The table below lists the net spin moments per atom of 10 crystals that contain selenium, calculated at the PBEsol level with GPAW. Before these calculations, all structures had been relaxed using rev-vdW-DF2. Mean atomic masses are taken from the formulae rather than from the calculations.

```
crystal,structure,mean atomic mass (u),net moment per atom (μB)
ReWSe4,P-6m2,114,0.000
Re4Te7Se,P3m1,143,0.011
Re2W2Te7Se,P3m1,143,0.097
VWSe3S,P3m1,84,0.124
V2W2Te7Se,P3m1,120,0.143
VPt2Se6,P-3m1,102,0.144
Re2Te3Se,P3m1,139,0.147
V3WTe2Se6,P3m1,89,0.180
AgMoP2Se6,C2,74,0.299
CrAgP2Se6,C2,70,0.300
```

- The largest net spin moment per atom belongs to CrAgP2Se6 (0.300 μB) and the smallest to ReWSe4 (0.000 μB).
- The data suggest that the net spin moment per atom is generally smaller for crystals with a higher mean atomic mass.
- Compare Re2Te3Se with VWSe3S: mean atomic mass 139 u against 84 u, net spin moment per atom 0.147 μB against 0.124 μB. Here the higher mean atomic mass comes with a larger net spin moment per atom, contrary to the tendency.